Here I report calculated lattice parameter b, band gap, effective electron mass and lattice parameter a for 10 crystals of space group P-1 that contain oxygen. All values come from rev-vdW-DF2 calculations carried out in VASP.

| crystal | b (Å) | band gap (eV) | electron mass (mₑ) | a (Å) |
|---|---|---|---|---|
| Ga2Ge4O11 | 5.461 | 1.746 | 0.37 | 5.4382 |
| As2PH5O10 | 5.659 | 3.480 | 0.57 | 4.5789 |
| Sn3SeO6 | 7.234 | 1.543 | 0.67 | 5.6165 |
| CuPbH12N2O6 | 5.718 | 0.634 | 0.80 | 4.8485 |
| SnPb5O8 | 5.860 | 2.342 | 1.17 | 5.2614 |
| P3H5O10 | 5.571 | 5.406 | 0.54 | 4.4324 |
| In2Ge4O11 | 5.716 | 0.858 | 0.31 | 5.6356 |
| As3H5O10 | 5.712 | 3.068 | 0.53 | 4.7372 |
| Al2Ge4O11 | 5.331 | 2.063 | 0.43 | 5.3167 |
| AsP2H5O10 | 5.599 | 3.878 | 1.00 | 4.5831 |

In terms of lattice parameter a, In2Ge4O11 (5.6356 Å) and P3H5O10 (4.4324 Å) mark the two ends of the set. A larger band gap mostly goes along with a smaller lattice parameter a in this set.

An exception is found for Ga2Ge4O11 and CuPbH12N2O6: the band gap of Ga2Ge4O11 is larger (1.746 eV against 0.634 eV), yet its lattice parameter a is larger (5.4382 Å against 4.8485 Å). The lattice parameter a increases monotonically in the series Al2Ge4O11 5.3167 Å, Ga2Ge4O11 5.4382 Å, In2Ge4O11 5.6356 Å.